## Films that contain cobalt: surface energy, mean nearest-neighbour distance, density of states near the Fermi level and net spin moment per atom

This section reports calculated surface energy, mean nearest-neighbour distance, density of states near the Fermi level and net spin moment per atom for 12 films that contain cobalt. All values come from PBEsol calculations carried out in VASP.

| crystal | crystal structure | film | surface energy (J/m²) | mean nearest-neighbour distance (Å) | DOS within 0.2 eV of the Fermi level (states/eV per atom) | net moment per atom (μB) |
|---|---|---|---|---|---|---|
| Fe3Co(010) | Immm | 5.9 Å | 2.78 | 2.40 | 0.87 | 2.4 |
| FeCo(110) | Cmme | 9.1 Å | 2.83 | 2.35 | 1.03 | 2.1 |
| Fe2CoPt(001) | Cmcm | 4.1 Å | 2.11 | 2.40 | 0.84 | 2.0 |
| FeCo4(001) | C2/m | 5.3 Å | 2.95 | 2.38 | 1.13 | 1.9 |
| Co4Rh(010) | Immm | 5.2 Å | 2.88 | 2.41 | 1.67 | 1.6 |
| AlFe2Co(110) | P4/mmm | 5.8 Å | 2.37 | 2.39 | 1.10 | 1.5 |
| CoPt(001) | C2/m | 8.8 Å | 2.36 | 2.53 | 1.24 | 1.2 |
| CoPd(11-20) | WC type | 6.6 Å | 2.12 | 2.42 | 1.34 | 1.1 |
| Co2CuPt(110) | Pmmm | 8.4 Å | 1.98 | 2.45 | 1.15 | 1.0 |
| AlCo2Pt(100) | I4/mmm | 5.5 Å | 2.40 | 2.51 | 1.39 | 0.7 |
| MnCoS2(10-10) | P-3m1 | 11.3 Å | 0.67 | 2.24 | 0.63 | 0.5 |
| LaCo2P2(101) | I4/mmm | 7.1 Å | 1.49 | 2.31 | 0.61 | 0.0 |

The highest surface energy in the table belongs to FeCo4(001) (2.95 J/m²). The lowest surface energy belongs to MnCoS2(10-10) (0.67 J/m²). On balance, a higher surface energy goes with a larger net spin moment per atom in this set.

An exception is AlCo2Pt(100) compared with Fe2CoPt(001): although the surface energy of AlCo2Pt(100) is higher (2.40 J/m² against 2.11 J/m²), its net spin moment per atom is smaller (0.7 μB against 2.0 μB). A mean surface energy of 2.61 J/m² is found for the 5 crystals that contain iron, and one of 1.99 J/m² for those that do not.